Here the calculated distance to the site's neighbours, change in volume per atom and substitution energy are shown for 16 tin-doped crystals that contain phosphorus. The values come from SevenNet-l3i5 calculations carried out in SevenNet 0.13.0.

| crystal | crystal structure | defect | mean distance to neighbours (Å) | change in volume (%) | substitution energy (eV) |
|---|---|---|---|---|---|
| AlGa2In3P6 | C2 | Sn-doped, cell of 36 atoms | 2.551 | 0.01 | 0.30 |
| AlInAsP | R3m | Sn-doped, cell of 28 atoms | 2.586 | −0.05 | 0.41 |
| In4AsP3 | Cm | Sn-doped, cell of 32 atoms | 2.617 | 0.21 | 0.48 |
| BaCu2AsP | I4mm | Sn-doped, cell of 25 atoms | 2.691 | 2.36 | 0.58 |
| GaIn3P4 | Amm2 | Sn-doped, cell of 32 atoms | 2.590 | 1.59 | 0.70 |
| AlInSbP | R3m | Sn-doped, cell of 28 atoms | 2.766 | 2.92 | 0.81 |
| GaInP2 | Pmn2_1 | Sn-doped, −2.25% biaxial strain in the (001) plane, cell of 32 atoms | 2.532 | 1.01 | 0.85 |
| BaCd2P2 | P-3m1 | Sn-doped, cell of 30 atoms | 2.896 | 2.21 | 1.10 |
| GaInAsP | R3m | Sn-doped, cell of 32 atoms | 2.699 | 1.99 | 1.12 |
| Al6Sb3AsP2 | Cm | Sn-doped, cell of 48 atoms | 2.699 | 1.13 | 1.16 |
| MgGeP2 | I-42d | Sn-doped, cell of 32 atoms | 2.739 | 2.08 | 1.45 |
| GaAlP2 | R3m | Sn-doped, +4.5% biaxial strain in the (0001) plane, cell of 28 atoms | 2.661 | 1.23 | 1.58 |
| WP2 | Cmc2_1 | Sn-doped, cell of 36 atoms | 2.449 | 1.67 | 1.59 |
| Al2Ga4As3P3 | Pm | Sn-doped, cell of 24 atoms | 2.620 | 3.32 | 1.77 |
| AlGa5PN5 | R3 | Sn-doped, cell of 24 atoms | 2.228 | 3.44 | 2.03 |
| BPO4 | I-4 | Sn-doped, cell of 30 atoms | 1.955 | 6.60 | 5.46 |

The highest substitution energy in the table belongs to Sn-doped BPO4 (5.46 eV), and the lowest to Sn-doped AlGa2In3P6 (0.30 eV). Across most of the table, the crystals with a higher substitution energy are also the ones with a larger change in volume per atom.

One exception is Sn-doped Al6Sb3AsP2 compared with Sn-doped BaCu2AsP: its substitution energy is higher, 1.16 eV against 0.58 eV, but its change in volume per atom of 1.13 % is smaller than the 2.36 % of Sn-doped BaCu2AsP. If only the 7 crystals that contain indium are considered, the mean substitution energy is 0.67 eV. The remaining crystals give a mean of 1.86 eV. All defects considered here are neutral. Their energies refer to atoms exchanged with the pure elements.